Maximum shift of a host atom, defect formation energy and outward shift of the neighbours computed for a set of point defects in crystals that contain ruthenium

This table gives computed maximum shift of a host atom, defect formation energy and outward shift of the neighbours for 13 point defects in crystals that contain ruthenium. The calculations used MACE-MPA-0 as implemented in MACE.

\begin{tabular}{lrrrrr}
\hline
crystal & crystal structure & defect & max. shift of a host atom (Å) & defect formation energy (eV) & mean outward shift of neighbours (Å) \\
\hline
HfRu & Cmmm & Ru vacancy, −2\% biaxial strain in the (110) plane, cell of 31 atoms & 0.1 & 2.36 & -0.023 \\
TaNbRu6 & P4/mmm & Ta vacancy, cell of 31 atoms & 0.1 & 4.26 & -0.071 \\
Al4CoNiRu2 & R-3m & Al vacancy (8-fold site), cell of 31 atoms & 0.1 & 3.22 & -0.036 \\
Ru & hcp & Ru vacancy, cell of 35 atoms & 0.0 & 2.85 & -0.005 \\
MgRuSn4 & I4/mcm & Ru vacancy, cell of 23 atoms & 0.0 & 1.64 & -0.007 \\
Al2RuB6 & R-3m & B vacancy, cell of 35 atoms & 0.7 & -0.50 & 0.079 \\
La2FeRuSi2 & P-4m2 & La vacancy, cell of 23 atoms & 0.1 & 2.69 & -0.004 \\
TiNbRu2 & Heusler & Ti-on-Nb antisite, cell of 32 atoms & 0.0 & -1.26 & -0.029 \\
CaRuPb2O6 & R-3 & Ca-on-Pb antisite, cell of 30 atoms & 0.1 & -3.70 & -0.041 \\
Ru3Sb & Cu3Au type & Ru-on-Sb antisite, cell of 32 atoms & 0.1 & -0.84 & -0.079 \\
RuWSi & P-62m & Si vacancy (9-fold site), cell of 26 atoms & 0.3 & 2.33 & -0.106 \\
TiRuO4 & P-42\_1m & Ti-on-Ru antisite, cell of 24 atoms & 0.1 & -6.20 & -0.020 \\
SrRuO3 & Cmcm & Ru vacancy, cell of 29 atoms & 0.4 & 1.80 & 0.253 \\
\hline
\end{tabular}

We find no clear trend between the defect formation energy and the maximum shift of a host atom. Each defect is neutral. Its energy is computed for atoms exchanged with the pure elements.